The table below lists the formation energy and volume per atom of 11 crystals of space group P-3m1, calculated with PBE in VASP 6.6.1. No calculation is behind the mean atomic mass. It is fixed by the formula.

```
crystal,mean atomic mass (u),formation energy (eV/atom),volume per atom (Å³)
RbAgBr2,88,-1.054,32.45
Zr2HfSe6,93,-0.996,23.78
SrZn2As2,74,-0.664,23.03
LiNiSn2,76,-0.236,20.23
Ti2InS3,51,-1.090,19.46
Dy2CoP2,89,-1.257,19.08
Sm3Co2Cu2P4,75,-0.885,17.65
Al5CoAg2,51,-0.098,15.68
Ir2Si3,94,-0.446,14.85
Zr2HfGe3O9,48,-2.232,14.59
ZrMo2N3,54,-0.635,10.75
```

In this set, knowing the volume per atom of a crystal says little about its formation energy. Expect slightly larger volumes than measured from PBE, and correspondingly slightly low densities.